Below are calculated Young's modulus and minimum optical phonon frequency for 12 crystals that contain boron. Method: PET-OMat-S, program: UPET 0.3.1. The mean atomic mass column isn't a calculated result. It follows directly from the formula.

\begin{tabular}{lrrrr}
\hline
crystal & structure & Young's modulus (GPa) & min. optical phonon at Γ (cm⁻¹) & mean atomic mass (u) \\
\hline
In2BSb2As & I-4m2 & 64 & 43.0 & 93.15 \\
FePd3B4 & Pm & 177 & 94.0 & 52.29 \\
ZnRuB4 & Pmm2 & 207 & 87.9 & 34.95 \\
LaGdB8C4 & I4/mmm & 216 & -111.9 & 30.76 \\
Fe3OsB4 & Pm & 282 & 134.4 & 50.13 \\
CoNi2B3 & Amm2 & 302 & 135.1 & 34.79 \\
VFe7B4 & Cmm2 & 321 & 68.6 & 40.42 \\
TiAlB4 & Pmmm & 429 & 223.0 & 19.68 \\
B2PN & R3m & 434 & 292.6 & 16.65 \\
B2PN & Pmc2\_1 & 483 & 247.8 & 16.65 \\
VCr3B3C & Amm2 & 494 & 215.9 & 31.42 \\
MnFeB8 & C2/m & 512 & 224.0 & 19.73 \\
\hline
\end{tabular}

The Young's modulus runs from 64 GPa for In2BSb2As up to 512 GPa for MnFeB8. Minimum optical phonon frequency and Young's modulus tend to move together here. The crystals with a higher minimum optical phonon frequency mostly show a higher Young's modulus. FePd3B4 and LaGdB8C4 go against this. FePd3B4 has the higher minimum optical phonon frequency of the two (94.0 cm⁻¹ against -111.9 cm⁻¹), yet its Young's modulus is lower: 177 GPa against 216 GPa. In the phonon table, a negative frequency is how an imaginary one is written. Where one shows up, the structure is unstable in this form.